### Crystals that contain lead compared by maximum zone-centre phonon frequency without LO shift, mean nearest-neighbour distance and band gap

Listed are 9 crystals that contain lead together with their maximum zone-centre phonon frequency without LO shift, mean nearest-neighbour distance and band gap. The values were calculated in VASP with PBEsol.

| crystal | structure | max. phonon at Γ, no LO shift (cm⁻¹) | mean nearest-neighbour distance (Å) | band gap (eV) |
|---|---|---|---|---|
| NbAlPb2O6 | P4/mmm | 716.13 | 2.0822 | 0.81 |
| Sr2PbO4 | I4/mmm | 632.28 | 2.1876 | 1.43 |
| SnPbC2 | P3m1 | 624.43 | 2.2086 | 0.00 |
| BaCaPb2O6 | P4/mmm | 685.86 | 2.2831 | 0.00 |
| Ni3Pb2S2 | R-3m | 386.81 | 2.3363 | 0.00 |
| SiGe2Pb | Pmm2 | 338.72 | 2.5137 | 0.00 |
| K2CdPbCl6 | P4/mmm | 271.36 | 2.8166 | 0.85 |
| HgPb3Te3S | Pmm2 | 219.43 | 2.8713 | 0.30 |
| Mg10CdPb | P-62m | 249.60 | 3.1255 | 0.00 |

In general, a higher maximum zone-centre phonon frequency without LO shift goes together with a smaller mean nearest-neighbour distance in this set, although the relation is not strict. BaCaPb2O6 and Sr2PbO4 illustrate that the relation is not strict: BaCaPb2O6 has the higher maximum zone-centre phonon frequency without LO shift of the two (685.86 cm⁻¹ against 632.28 cm⁻¹), yet the larger mean nearest-neighbour distance (2.2831 Å against 2.1876 Å). The 3 crystals that contain oxygen have a mean maximum zone-centre phonon frequency without LO shift of 678.09 cm⁻¹, against 348.39 cm⁻¹ for the remaining entries.